## Density of states near the Fermi level and Fermi velocity of crystals that contain palladium from calculation

Calculations with rSCAN in VASP 6.6.1 supply the density of states near the Fermi level and Fermi velocity of the 8 crystals that contain palladium gathered in the following table. Prior to the calculations, PBE was used to relax the crystal structures. As for the mean atomic mass, it follows from the formula and involves no calculation.

| crystal | mean atomic mass (u) | DOS within 0.2 eV of the Fermi level (states/eV per atom) | mean Fermi velocity (×10⁵ m/s) |
|---|---|---|---|
| Mn2CoPd (P-6m2) | 68.81 | 0.346 | 6.131 |
| CoPd (R-3m) | 82.68 | 1.100 | 3.634 |
| In2Pd (R3m) | 112.02 | 0.396 | 8.054 |
| CoNi2Pd (P-6m2) | 70.68 | 1.080 | 3.180 |
| InPd (CsCl type) | 110.62 | 0.337 | 10.739 |
| FePd3 (Cu3Au type) | 93.78 | 0.618 | 3.495 |
| FePd3 (I4/mmm) | 93.78 | 0.543 | 3.760 |
| Ni2PdPt (P4mm) | 104.72 | 0.956 | 3.493 |

As a rule, the Fermi velocity tends to be lower where the density of states near the Fermi level is higher. An exception appears with CoPd and Ni2PdPt. Although CoPd has the higher density of states near the Fermi level (1.100 states/eV per atom against 0.956 states/eV per atom), its Fermi velocity of 3.634 ×10⁵ m/s is higher than the 3.493 ×10⁵ m/s of Ni2PdPt. Across the table, the density of states near the Fermi level is highest for CoPd (1.100 states/eV per atom) and lowest for InPd (0.337 states/eV per atom).